Here we have 8 crystals that contain hafnium. Their band gaps were computed with LDA, using GPAW. The geometries come from an earlier relaxation with PBEsol. The mean atomic mass column is not a result of the calculations but follows from the formula.

| crystal | band gap (eV) | mean atomic mass (u) |
|---|---|---|
| HfMoS3 (P2_1/m) | 0.00 | 74.12 |
| HfSnS4 (Cmmm) | 0.00 | 70.91 |
| Hf6Ga2Re (P-62m) | 0.00 | 155.18 |
| ZrHfGe2O6 (Pmm2) | 1.43 | 51.10 |
| HfSi3O8 (C2/m) | 3.30 | 32.56 |
| Ba2HfTiO6 (Fm-3m) | 2.37 | 59.70 |
| HfC5N8 (I-4) | 1.05 | 25.04 |
| HfTiGe2 (Pmma) | 0.00 | 92.90 |

The 3 crystals that contain oxygen have a mean band gap of 2.37 eV, and the others one of 0.21 eV. On the whole, a crystal with a higher mean atomic mass usually has a smaller band gap. The tendency does not hold for Ba2HfTiO6 and HfC5N8. The mean atomic mass is 59.70 u for Ba2HfTiO6 and 25.04 u for HfC5N8, while the band gap is 2.37 eV and 1.05 eV respectively, so the band gap of Ba2HfTiO6 is larger.